### Comparing elastic constant C13, mean nearest-neighbour distance and elastic constant C12 in crystals that contain germanium

Using VASP with PBE+D3(BJ), the elastic constant C13, mean nearest-neighbour distance and elastic constant C12 were calculated for 11 crystals that contain germanium. The table below shows what came out. The column with the mean atomic mass is different from the others, because it depends only on the formula and not on any calculation.

```
crystal            C13 (GPa)  mean atomic mass (u)  mean nearest-neighbour distance (Å)  C12 (GPa)
ZrGeTe (P4/nmm)           71                 97.15                                2.844         69
CdGeBr6 (R3)               5                 83.06                                2.551         15
GeSnSe3S (P3m1)           17                 76.72                                2.609         35
GeSn3Se4S4 (P3m1)         15                 72.74                                2.567         33
GeSnSe2S2 (P3m1)          18                 68.90                                2.567         38
GeSeS (P6_3mc)            13                 61.22                                2.481         48
GeSeS (P-3m1)             15                 61.22                                2.495         49
CoAg2GeO4 (P-3m1)         29                 51.41                                2.013         75
CdGeCl6 (R3)               4                 49.72                                2.368         20
ZnGeN2 (R3m)              78                 41.51                                1.880        114
GeO2 (P4_2/mnm)          156                 34.88                                1.895        164
```

The crystal with the highest elastic constant C12 is GeO2 (164 GPa), and the one with the lowest elastic constant C12 is CdGeBr6 (15 GPa). The elastic constant C12 and the elastic constant C13 tend to go together here. In most cases, a crystal whose elastic constant C12 is higher also has an elastic constant C13 that is higher, although there can be exceptions. We can see an exception when we compare GeSeS (P6_3mc) with GeSnSe3S. GeSeS (P6_3mc) has the higher elastic constant C12 (48 GPa against 35 GPa), and yet its elastic constant C13 of 13 GPa is lower than the 17 GPa of GeSnSe3S.